Surface energy, band gap and mean nearest-neighbour distance across films that contain antimony

Here we collect 8 films that contain antimony. For each, the surface energy, band gap and mean nearest-neighbour distance were calculated with r2SCAN, using the unnamed code.

```
crystal             crystal structure    film  surface energy (J/m²)  band gap (eV)  mean nearest-neighbour distance (Å)
YPtSb(110)               half-Heusler   4.6 Å                   1.18            0.2                               2.6781
LaSbO4(010)                      Pbcn  12.9 Å                   1.04            3.5                               2.0269
ThSb2(100)                     P4/nmm   4.4 Å                   0.80            0.0                               3.0173
ThSb(001)                   rock salt   9.4 Å                   0.67            0.0                               3.1032
AlIn2SbP2(100)                   Imm2  10.5 Å                   0.61            1.0                               2.5030
Al2Ga2InSb5(11-20)                R3m   6.6 Å                   0.57            0.3                               2.6721
AlGaIn3Sb5(11-20)                 R3m   9.0 Å                   0.46            1.0                               2.7368
GaCdSbSe(11-20)                   R3m  15.1 Å                   0.43            1.2                               2.5462
```

There is a general tendency for the band gap to be smaller in crystals whose mean nearest-neighbour distance is larger. An exception appears with AlGaIn3Sb5(11-20) and Al2Ga2InSb5(11-20). The band gap of AlGaIn3Sb5(11-20) is larger (1.0 eV, against 0.3 eV for Al2Ga2InSb5(11-20)), even though AlGaIn3Sb5(11-20) has the larger mean nearest-neighbour distance (2.7368 Å, against 2.6721 Å).